## Computed density of states near the Fermi level and work function of selected sheets that contain selenium

The density of states near the Fermi level and work function of 16 sheets that contain selenium were computed with SIESTA, using LDA, and are shown in the following table. All structures come from a preceding relaxation carried out with PBE+D3(BJ).

| crystal | form | DOS within 0.2 eV of the Fermi level (states/eV per atom) | work function (eV) |
|---|---|---|---|
| Ta2Se3S | single layer | 0.77 | 5.866 |
| NbMoSe4 | single layer | 0.68 | 5.861 |
| ZrHfVSe6 | 2 layers | 0.56 | 5.821 |
| TaSnSe4 | single layer | 0.44 | 5.676 |
| ReMoSe4 | 2 layers | 0.43 | 4.579 |
| NbW2Se3S3 | single layer | 0.40 | 5.739 |
| Bi3Se4 | 2 layers | 0.36 | 4.931 |
| ZrHfTaSe6 | single layer | 0.33 | 5.283 |
| TaSbSe4 | 2 layers | 0.30 | 5.660 |
| TiSe2 | 3 layers | 0.30 | 5.729 |
| NbSn2Se6 | 2 layers | 0.23 | 5.665 |
| W4Te7Se | 2 layers | 0.22 | 4.564 |
| HfTeSe | 2 layers | 0.22 | 5.197 |
| Zr2Sn2Se7S | single layer | 0.21 | 6.089 |
| ZrSnSe2S2 | 2 layers | 0.19 | 6.214 |
| Zr2HfSnSe8 | 2 layers | 0.11 | 5.875 |

No crystal in the table exceeds the work function of ZrSnSe2S2, which is 6.214 eV, and none falls below that of W4Te7Se, which is 4.564 eV. We see no clear connection between the work function and the density of states near the Fermi level of these crystals.